Here we look at 10 crystals that contain nickel. Their shear modulus, mean nearest-neighbour distance, bulk modulus and minimum optical phonon frequency were calculated with MACE-MPA-0, using MACE, and are collected in the table.

| crystal | structure | shear modulus (GPa) | mean nearest-neighbour distance (Å) | bulk modulus (GPa) | min. optical phonon at Γ (cm⁻¹) |
|---|---|---|---|---|---|
| MnFe4Ni11 | Cm | 94.20 | 2.495 | 191 | 76.08 |
| NiPd2IrGe4 | Pm | 48.17 | 2.469 | 131 | 75.00 |
| Ni7PdSi8 | Pm | 70.98 | 2.301 | 162 | 106.40 |
| Al3NiPt4 | P3m1 | 52.89 | 2.529 | 173 | 39.00 |
| Fe3Ni2 | C2/m | 60.53 | 2.490 | 168 | 115.82 |
| Ni5Pd | P-3m1 | 72.84 | 2.490 | 192 | 31.84 |
| Fe3CoNi2B6 | Amm2 | 135.58 | 1.959 | 244 | 145.43 |
| FeNiO2 | P4/mmm | 69.64 | 2.155 | 197 | 152.63 |
| Mn2Zn3Ni | P4/mmm | 52.50 | 2.588 | 112 | 57.20 |
| Co2NiPd | Cmmm | 105.07 | 2.559 | 195 | 60.04 |

On the whole, the mean nearest-neighbour distance decreases as the minimum optical phonon frequency increases. A case that runs against it is Co2NiPd, whose minimum optical phonon frequency of 60.04 cm⁻¹ exceeds the 31.84 cm⁻¹ of Ni5Pd, while its mean nearest-neighbour distance of 2.559 Å is larger than the value for Ni5Pd, 2.490 Å. Looking down the mean nearest-neighbour distance column, the largest value belongs to Mn2Zn3Ni (2.588 Å) and the smallest to Fe3CoNi2B6 (1.959 Å).